# Calculated minimum optical phonon frequency, density and maximum zone-centre phonon frequency without LO shift for crystals that contain oxygen

For 17 crystals that contain oxygen we calculated the minimum optical phonon frequency, density and maximum zone-centre phonon frequency without LO shift with PBEsol in Quantum ESPRESSO, and the table collects the results.

| crystal | min. optical phonon at Γ (cm⁻¹) | density (g/cm³) | max. phonon at Γ, no LO shift (cm⁻¹) |
|---|---|---|---|
| YH3O3 (P6_3) | 149.02 | 3.988 | 3678.3 |
| MgCdC2O6 (R-3) | 129.98 | 4.133 | 1421.8 |
| Ge2N2O (Cmc2_1) | 136.37 | 4.534 | 882.0 |
| SnSiO4 (Pmn2_1) | 124.25 | 5.868 | 864.1 |
| LiTaO3 (P6_322) | 98.94 | 8.025 | 860.2 |
| Li2SbPO6 (R-3) | 160.93 | 4.932 | 818.0 |
| Al2CO (I-42d) | 265.41 | 3.038 | 806.7 |
| K2NbSbO6 (P4/mmm) | −150.28 | 5.118 | 791.0 |
| SrZnO2 (R-3m) | 117.50 | 4.168 | 759.4 |
| SnO2 (P3_121) | 96.55 | 5.071 | 757.8 |
| ScAl2GaO6 (P-3m1) | 114.28 | 4.409 | 752.9 |
| NbRuO4 (Cmmm) | −182.38 | 6.464 | 690.9 |
| AgWO3 (cubic perovskite) | 78.85 | 9.547 | 638.0 |
| Mg2ZnCdO4 (R-3m) | 87.71 | 5.823 | 595.9 |
| SrAgO2 (P4/mmm) | 90.55 | 6.499 | 568.3 |
| Ba2HfO4 (I4/mmm) | 84.57 | 7.501 | 543.3 |
| NaScO2 (I4_1/amd) | 121.52 | 3.720 | 485.3 |

Roughly speaking, the crystals with the higher minimum optical phonon frequency are the ones with the lower density, though there are exceptions. LiTaO3 and K2NbSbO6 go against the trend. LiTaO3 has the higher minimum optical phonon frequency of the two (98.94 cm⁻¹ versus −150.28 cm⁻¹), but its density of 8.025 g/cm³ is higher than the 5.118 g/cm³ we get for K2NbSbO6.

The same thing happens with Li2SbPO6 and NaScO2. Li2SbPO6 has a higher minimum optical phonon frequency than NaScO2 (160.93 cm⁻¹ versus 121.52 cm⁻¹), and still its density is higher, 4.932 g/cm³ compared with 3.720 g/cm³. The density is highest for AgWO3 (9.547 g/cm³) and lowest for Al2CO (3.038 g/cm³). A quick reading rule for phonon tables like this one is that negative means imaginary. An imaginary frequency, in turn, means the structure is not stable in the form we gave it.